For 6 crystals that contain oxygen, the table gives the density and shear modulus as calculated with AM05+U using VASP 6.6.1.

| crystal | density (g/cm³) | shear modulus (GPa) |
|---|---|---|
| SiO2 (P4_2/mnm) | 4.2 | 212.46 |
| GeO2 (P4_2/mnm) | 6.0 | 130.78 |
| SrCaTi2O6 (Fm-3m) | 4.5 | 111.84 |
| BaSrTiSnO6 (F-43m) | 6.2 | 100.60 |
| ZrO2 (P4_2/mnm) | 5.3 | 95.26 |
| SnO2 (P4_2/mnm) | 6.8 | 89.98 |

The shear modulus ranges from 89.98 GPa for SnO2 to 212.46 GPa for SiO2. A higher shear modulus mostly goes with a lower density.

Compared with SrCaTi2O6, GeO2 has the higher shear modulus (130.78 GPa against 111.84 GPa) and still the higher density (6.0 g/cm³ against 4.5 g/cm³). The series SiO2 212.46 GPa, GeO2 130.78 GPa, SnO2 89.98 GPa changes a single element down its group, and the shear modulus decreases throughout.